# Crystals of two elements: volume per atom and formation energy

The values of volume per atom and formation energy in this table are calculated, not measured. They come from PET-MAD-S 1.6 runs in UPET 0.3.1 for 12 crystals of two elements. The column of mean atomic mass comes from the formula, not from the calculations.

| crystal | structure | mean atomic mass (u) | volume per atom (Å³) | formation energy (eV/atom) |
|---|---|---|---|---|
| MgZn2 | cubic Laves | 52 | 15.98 | -0.175 |
| AgPb3 | Cu3Au type | 182 | 27.98 | 0.096 |
| La3Sn7 | Cmmm | 125 | 28.39 | -0.700 |
| TaN | rock salt | 97 | 10.61 | -0.980 |
| Si5C7 | C2 | 19 | 9.66 | 0.281 |
| InTl | Fd-3m | 160 | 28.25 | 0.016 |
| Si11C5 | Pm | 23 | 14.32 | 0.515 |
| AlCu | P-1 | 45 | 13.68 | -0.229 |
| LiH | rock salt | 4 | 8.01 | -0.447 |
| Ru2Mo | C2/c | 99 | 14.22 | 0.005 |
| Ta3Mo5 | Pmmm | 128 | 16.49 | -0.110 |
| CuAu3 | Cu3Au type | 164 | 16.26 | -0.011 |

The volume per atom is largest for La3Sn7, with 28.39 Å³. It is smallest for LiH, with 8.01 Å³. A higher mean atomic mass usually goes with a larger volume per atom here. This is a tendency, not a strict rule. TaN and Si11C5 do not fit the tendency. The mean atomic mass is 97 u for TaN and 23 u for Si11C5. The volume per atom is 10.61 Å³ for TaN and 14.32 Å³ for Si11C5, so the volume per atom of TaN is smaller. Likewise, CuAu3 has a higher mean atomic mass than La3Sn7, at 164 u compared with 125 u. Its volume per atom of 16.26 Å³ is nevertheless smaller than the 28.39 Å³ of La3Sn7.